A table of change in volume per atom and distance to the site's neighbours for point defects in crystals that contain nitrogen

What follows is a table of 14 point defects in crystals that contain nitrogen with their change in volume per atom and distance to the site's neighbours, each value calculated with PET-OMat-S+D3(BJ) in UPET 0.3.1.

```
crystal    crystal structure                                          defect  change in volume (%)  mean distance to neighbours (Å)
BN                  wurtzite                       C-doped, cell of 36 atoms                  0.95                             1.57
Ge3N4                 P6_3/m                                        8.33% Al                  0.22                             1.85
GaBPN                  P-6m2                                         11.1% O                 -3.19                             1.91
Sr2SiCN4                C2/m                      Sb-doped, cell of 32 atoms                  0.22                             1.92
Li2MnN2                P-3m1                                         12.5% C                  1.23                             2.00
Ga3AlN4                 Cmmm                                         12.5% C                  1.39                             2.09
Al2GaN3                   Cm                      Pb-doped, cell of 36 atoms                  3.11                             2.16
Si3Ge3N8                  R3                       S-doped, cell of 28 atoms                  4.16                             2.16
Sc4InN5                 Immm                                        12.5% Hf                  0.15                             2.21
GaIn5N6                 P3m1                                         5.56% O                  0.52                             2.23
YScInN3                 P3m1                      Hf-doped, cell of 24 atoms                 -1.64                             2.25
ScAlGaN3                I4mm  16.7% S, −2% biaxial strain in the (001) plane                 18.65                             2.46
BaCa2SbN              P4/mmm                                         12.5% O                 -0.21                             2.58
Ti2BrN2Cl                R3m                       S-doped, cell of 24 atoms                 -0.84                             2.67
```

I looked for a link between the distance to the site's neighbours and the change in volume per atom, but within this table there is none that stands out. Of all the crystals in the table, S-doped Ti2BrN2Cl has the largest distance to the site's neighbours, at 2.67 Å, while C-doped BN has the smallest, at 1.57 Å.